Calculations with LDA, performed in Quantum ESPRESSO, yield the minimum direct gaps of the 17 crystals of space group Fm-3m listed below. Before these calculations, the structures were relaxed with PBE. The mean atomic mass is determined by the formula alone and requires no calculation.

| crystal | mean atomic mass (u) | minimum direct gap (eV) |
|---|---|---|
| Li6ZnCl8 | 26 | 4.12 |
| Li6HgCl8 | 35 | 2.21 |
| K2SnCl6 | 46 | 2.17 |
| K2TaSbO6 | 48 | 2.22 |
| Ba2MgTeO6 | 52 | 1.63 |
| Ba2TiSnO6 | 54 | 2.59 |
| Rb2PdCl6 | 54 | 1.20 |
| Ba2HfTiO6 | 60 | 2.34 |
| Cs2PdCl6 | 65 | 1.36 |
| Cs2AgAsCl6 | 66 | 2.19 |
| MgPb2TeO6 | 66 | 2.07 |
| Cs2TeCl6 | 67 | 2.80 |
| ScTl3F6 | 77 | 3.45 |
| K2PtBr6 | 84 | 1.02 |
| K3ScI6 | 92 | 2.23 |
| Cs2PtBr6 | 104 | 1.31 |
| Cs3ScI6 | 121 | 2.35 |

A relation between the minimum direct gap and the mean atomic mass is not apparent from these data. The minimum direct gap ranges from 1.02 eV for K2PtBr6 to 4.12 eV for Li6ZnCl8.